# The minimum direct gap, ionisation energy and electron affinity of films that contain gallium

The table below lists the minimum direct gap, ionisation energy and electron affinity of 13 films that contain gallium, all calculated with HSE06@PBE in GPAW. Prior to the calculations reported here, each structure was relaxed with PBEsol.

```
crystal           crystal structure                     film  minimum direct gap (eV)  ionisation energy (eV)  electron affinity (eV)
GaAlAs2(11-20)                  R3m                    6.0 Å                     1.02                    5.54                    4.71
GaInTeS(100)                 Pmn2_1                    6.1 Å                     0.97                    5.51                    4.71
GaInN2(010)                      Cm                    6.7 Å                     1.85                    6.20                    4.39
GaN(110)                          –  10 Å, Ga at the surface                     2.84                    6.62                    3.85
Ga3As2P(10-10)                    –   10 Å, P at the surface                     1.81                    5.59                    3.77
Al2GaInN4(010)                   Cm                    8.1 Å                     2.62                    6.32                    3.70
AlGaInN3(010)                    Cm                   14.7 Å                     2.37                    6.06                    3.69
GaIn2P3(010)                   Imm2                   12.1 Å                     1.87                    5.48                    3.61
Al2GaInP4(11-20)               P3m1                    7.8 Å                     2.55                    6.05                    3.50
NaLiGa2Te4(100)                 I-4                    6.8 Å                     2.07                    5.56                    3.48
GaAlN2(11-20)                  P3m1                    6.3 Å                     3.52                    6.75                    3.23
AlGaPN(010)                      Cm                    3.5 Å                     3.72                    6.43                    2.80
BaGa2As2(010)                P2_1/c                    4.9 Å                     1.02                    3.70                    2.73
```

Among these crystals, the largest minimum direct gap belongs to AlGaPN(010) (3.72 eV) and the smallest minimum direct gap to GaInTeS(100) (0.97 eV). Where the ionisation energy is higher, the minimum direct gap is mostly larger too. GaAlAs2(11-20) and GaIn2P3(010) run against this tendency: the ionisation energy of GaAlAs2(11-20) is higher (5.54 eV against 5.48 eV), yet its minimum direct gap is smaller (1.02 eV against 1.87 eV). The 6 crystals that contain nitrogen have a mean minimum direct gap of 2.82 eV, the others one of 1.62 eV.